# Computed volume per atom, elastic constant C11 and band gap of crystals of four elements

Listed here are 13 crystals of four elements together with their volume per atom, elastic constant C11 and band gap, each obtained from an HSE06 calculation in VASP 6.6.1.

| crystal | structure | volume per atom (Å³) | C11 (GPa) | band gap (eV) |
|---|---|---|---|---|
| Ca2InAgSe4 | I-42m | 31.925 | 43.61 | 2.321 |
| AlCd2AgTe4 | I-42m | 33.068 | 55.79 | 1.760 |
| AlAgHg2Te4 | I-42m | 33.030 | 56.88 | 0.948 |
| AlCd2AgSe4 | I-42m | 26.845 | 68.95 | 1.861 |
| AlCd2AgS4 | I-42m | 23.412 | 80.13 | 2.504 |
| CaMg2AsP | P3m1 | 22.387 | 118.09 | 2.017 |
| AlCdPS | R3m | 22.515 | 122.76 | 2.832 |
| MgZrTlIr | F-43m | 18.126 | 157.16 | 1.018 |
| Sc2CuAgO4 | P-6m2 | 13.396 | 220.68 | 3.153 |
| Al4SeCN2 | I-42m | 13.082 | 244.82 | 1.327 |
| Al4CSN2 | I-42m | 12.552 | 249.15 | 1.816 |
| Al2CuAgO4 | P-6m2 | 10.508 | 310.31 | 2.448 |
| Ba2HfTiO6 | P4mm | 13.620 | 326.41 | 4.072 |

- Of the crystals in the table, Ba2HfTiO6 has the highest elastic constant C11, at 326.41 GPa, and Ca2InAgSe4 has the lowest, at 43.61 GPa.
- Sorting the table by volume per atom shows the elastic constant C11 changing in the opposite direction in most cases, if not in all.
- Compare Ba2HfTiO6 with Al4SeCN2. The former has the larger volume per atom, 13.620 Å³ against 13.082 Å³, but its elastic constant C11 is higher, 326.41 GPa against 244.82 GPa.
- For AlCd2AgS4 80.13 GPa, AlCd2AgSe4 68.95 GPa, AlCd2AgTe4 55.79 GPa, the elastic constant C11 drops at every step as the changing element moves further down its group.